**Computed change in volume per atom and distance to the site's neighbours for point defects in crystals that contain lanthanum**

This table gives calculated values, not measured ones: the change in volume per atom and distance to the site's neighbours of 8 point defects in crystals that contain lanthanum, obtained with PBEsol in VASP.

| crystal | crystal structure | defect | change in volume (%) | mean distance to neighbours (Å) |
|---|---|---|---|---|
| LaCu2Si2 | I4/mmm | 25% Pd | 2.050 | 2.443 |
| LaOs4P12 | Im-3 | As-doped, cell of 34 atoms | 0.752 | 2.411 |
| LaRu2Si2 | I4/mmm | As-doped, cell of 25 atoms | 0.408 | 2.424 |
| LaCO | C2/m | N-doped, cell of 24 atoms | -1.265 | 1.215 |
| CsLaSi4 | C222_1 | 25% K | -1.453 | 3.672 |
| LaCeO2 | R-3m | Lu-doped, cell of 28 atoms | -1.824 | 2.328 |
| LaCu5 | P6/mmm | 25% Hf | -3.259 | 3.049 |
| LaSO | Cmce | 25% N | -4.541 | 1.666 |

The largest distance to the site's neighbours belongs to CsLaSi4 with 25% K (3.672 Å), the smallest to N-doped LaCO (1.215 Å). In this table, the distance to the site's neighbours and the change in volume per atom show no clear relation. The 3 crystals that contain oxygen have a mean distance to the site's neighbours of 1.736 Å, the others a mean of 2.800 Å.